## Volume per atom and density of crystals of space group P-6m2

We calculated the volume per atom and density of 13 crystals of space group P-6m2. The method was PBE. The program was VASP. The results are collected in the table below. One column is different from the others. The mean atomic mass comes from the formula, not from the calculations.

```
crystal	volume per atom (Å³)	density (g/cm³)	mean atomic mass (u)
Sr3Bi	53.2	3.679	118.0
ScSn3Se	26.6	5.997	96.0
SiSn5	25.8	6.681	103.6
Dy3TaF2	23.5	8.320	117.7
AlIn3N2	22.1	5.013	66.6
Lu3F2	19.9	9.399	112.6
HfBeTe	18.8	9.277	105.0
ZnBe4Te	18.2	3.489	38.2
VSbS	17.7	6.392	68.3
Ti2Ru	16.1	6.745	65.6
NbAl2F3	15.5	3.632	34.0
B2C3	12.0	1.601	11.5
ZrAl2N3	10.1	5.130	31.2
```

The volume per atom is largest for Sr3Bi. Its value is 53.2 Å³. The volume per atom is smallest for ZrAl2N3. Its value is 10.1 Å³. A pattern appears when we sort by volume per atom. As the volume per atom becomes larger, the mean atomic mass mostly becomes higher. Some crystals may break the pattern. The trend has exceptions, and ScSn3Se and Lu3F2 are one example. ScSn3Se has a larger volume per atom than Lu3F2 (26.6 Å³ versus 19.9 Å³). Still, the mean atomic mass of ScSn3Se is lower (96.0 u versus 112.6 u). AlIn3N2 and HfBeTe give a further exception. Look first at the volume per atom. AlIn3N2 has 22.1 Å³, and HfBeTe has 18.8 Å³. Now look at the mean atomic mass. AlIn3N2 has 66.6 u, and HfBeTe has 105.0 u. So the mean atomic mass of AlIn3N2 is lower, even though its volume per atom is larger.